This entry recorded the estimated Vickers hardness, mean nearest-neighbour distance and transverse speed of sound of 14 crystals that contain gallium. All values were calculated at the PET-OMat-S+D3(BJ) level with UPET.

```
crystal              estimated Vickers hardness (GPa)  mean nearest-neighbour distance (Å)  transverse speed of sound (km/s)
AlGaB2N4 (Cm)                                   24.53                                1.666                               6.1
AlGa2BN4 (P-42m)                                21.33                                1.744                               5.3
Al3GaIn2N6 (Cm)                                 13.50                                1.942                               4.1
Ga3InN4 (P-4m2)                                 13.47                                1.988                               3.8
AlGa4In2N7 (Imm2)                               13.09                                1.991                               3.8
Ga2AsP (R3m)                                     6.66                                2.384                               3.1
Al2GaAs3 (Cc)                                    6.00                                2.455                               3.1
AlGa2In2AsP4 (Cm)                                5.82                                2.409                               3.0
Ga3In2P5 (R3m)                                   5.80                                2.392                               2.9
Al2Ga5InAs8 (Cm)                                 5.51                                2.466                               2.7
AlGaSbP (Pmm2)                                   5.47                                2.460                               2.9
AlGa4Sb5 (R3m)                                   4.48                                2.655                               2.4
AlGa2In3As6 (P3m1)                               4.41                                2.520                               2.4
Ga4In2Sb3As3 (P3m1)                              4.23                                2.549                               2.3
```

- AlGa4Sb5 showed the largest mean nearest-neighbour distance in the table (2.655 Å), while the smallest mean nearest-neighbour distance, 1.666 Å, was found for AlGaB2N4.
- A larger mean nearest-neighbour distance mostly went together with a lower estimated Vickers hardness.
- Compared with Ga3In2P5, Al2GaAs3 had a larger mean nearest-neighbour distance, 2.455 Å against 2.392 Å, but a higher estimated Vickers hardness, 6.00 GPa against 5.80 GPa, contrary to the tendency.